Here are the band gaps I calculated for 7 crystals of three elements, using PBE+D3 as implemented in Quantum ESPRESSO 7.5. I should add that the structures used here had already been relaxed with r2SCAN. The mean atomic mass in the table is not a result of the calculations but follows directly from the formula.

| crystal | structure | band gap (eV) | mean atomic mass (u) |
|---|---|---|---|
| Mg3Al2N4 | C2/c | 2.9 | 20 |
| Si7GeC8 | P3m1 | 1.9 | 23 |
| Al4SbAs3 | Pmm2 | 0.8 | 57 |
| SrCd2Si2 | P-3m1 | 0.0 | 74 |
| Sn2TeS3 | C2 | 1.5 | 77 |
| Mg2AuGe | F-43m | 0.0 | 80 |
| InAlSb2 | Amm2 | 0.0 | 96 |

The band gap tends to move opposite to the mean atomic mass, in the sense that crystals whose mean atomic mass is higher mostly have a smaller band gap. Not every pair fits, though. Sn2TeS3 has a mean atomic mass of 77 u and Al4SbAs3 one of 57 u, so Sn2TeS3 is the one with the higher mean atomic mass, and still its band gap of 1.5 eV is larger than the 0.8 eV of Al4SbAs3.